Using the unnamed code, the band gap, shortest interatomic distance and c/a ratio of 10 crystals that contain sulfur were calculated with PBEsol. The results are tabulated below.

```
crystal,band gap (eV),shortest distance (Å),c/a
TaS2 (CdI2 type),0.0,2.44,1.706
SnS2 (2H-MoS2 type),0.0,2.61,3.131
TiS2 (CdI2 type),0.0,2.38,1.619
Cu3SbS4 (I-42m),0.0,2.26,1.992
TlBiS2 (R-3m),0.1,2.83,5.311
CrAgS2 (R3m),0.5,2.35,5.753
MoS2 (3R-MoS2 type),0.5,2.38,5.571
ZnCu2GeS4 (I-4),0.6,2.26,1.991
AgGaS2 (chalcopyrite),0.9,2.29,1.858
BaCuSF (P4/nmm),1.5,2.39,2.221
```

The largest c/a ratio in the table is found for CrAgS2 (5.753), the smallest for TiS2 (1.619). In these data, the band gap gives no clear indication of the c/a ratio. A mean c/a ratio of 2.068 is found for the 3 crystals that contain copper. For the others, the mean is 3.564.